## Calculated density and mean nearest-neighbour distance of crystals that contain iron

We calculated the density and mean nearest-neighbour distance of 14 crystals that contain iron with CHGNet 0.3.0 in the chgnet package. The results are collected in the table. The mean atomic mass is derived from the composition and does not depend on the calculations.

```
crystal     structure  mean atomic mass (u)  density (g/cm³)  mean nearest-neighbour distance (Å)
MnFe2Si          R-3m                  48.7             7.42                               2.4187
Al2Fe3Si3         P-1                  38.2             5.15                               2.3122
FeNi             P2/m                  57.3             8.49                               2.4938
VFe         CsCl type                  53.4             7.37                               2.4996
TiFe        CsCl type                  51.9             6.67                               2.5596
FeGe2          I4/mcm                  67.0             7.73                               2.5364
FeNi4Ru3         R-3m                  74.2            10.15                               2.5645
MnCr4FeB4        P4/m                  36.2             6.82                               2.0304
Fe3O4           Fd-3m                  33.1             4.95                               1.9682
AlFe        CsCl type                  41.4             5.82                               2.4859
Fe3Ge      Cu3Au type                  60.0             8.54                               2.5463
K2FeAgF6        Fm-3m                  35.6             3.52                               2.2331
CeFeSi         P4/nmm                  74.7             6.89                               2.5195
Fe2Ni           P-3m1                  56.8             8.21                               2.4579
```

In this set, K2FeAgF6 has the lowest density, 3.52 g/cm³, and FeNi4Ru3 the highest, 10.15 g/cm³. As a tendency, the density is higher for the crystals with a higher mean atomic mass.

CeFeSi does not follow this tendency: its mean atomic mass is higher than that of FeNi (74.7 u compared with 57.3 u), yet its density is lower (6.89 g/cm³ compared with 8.49 g/cm³). Density is mean atomic mass over volume per atom, so the larger volume per atom of CeFeSi (18.008 Å³, against 11.200 Å³ for FeNi) makes it the less dense crystal even though its atoms are heavier. FeNi4Ru3 and CeFeSi have almost the same mean atomic mass (74.2 u and 74.7 u) but clearly different density (10.15 g/cm³ and 6.89 g/cm³).